### Calculated band gaps for a set of crystals of space group I-4m2

Here are the calculated band gaps for 9 crystals of space group I-4m2, obtained with r2SCAN in GPAW 26.7.0. The structures used here were relaxed beforehand with PBE. The mean atomic masses are taken from the formulas and were not calculated.

| crystal | mean atomic mass (u) | band gap (eV) |
|---|---|---|
| TiSnO4 | 38.4 | 2.718 |
| ZrHfGe2O8 | 45.2 | 4.779 |
| TiSnS4 | 49.1 | 0.671 |
| ZrHfO4 | 55.6 | 4.591 |
| ZrNiMoSi2 | 60.4 | 0.000 |
| CaFeCoAs2 | 60.9 | 0.000 |
| AlIn2As2P | 72.9 | 0.911 |
| TiSnSe4 | 80.4 | 0.274 |
| LaFePtSi2 | 89.2 | 0.000 |

Crystals with a higher mean atomic mass mostly have a smaller band gap, though not without exceptions. Compare AlIn2As2P with ZrNiMoSi2: mean atomic mass 72.9 u against 60.4 u, band gap 0.911 eV against 0.000 eV. The mean atomic mass of AlIn2As2P is higher, and still its band gap is larger.

TiSnSe4 and CaFeCoAs2 do not fit the tendency either. With 80.4 u, the mean atomic mass of TiSnSe4 is higher than the 60.9 u of CaFeCoAs2, but the band gap of TiSnSe4 is larger, at 0.274 eV against 0.000 eV. The mean band gap is 4.029 eV for the 3 crystals that contain oxygen and 0.309 eV for the remainder. Some of these crystals exist only on paper, and calculations like these do not tell whether all of them can be made.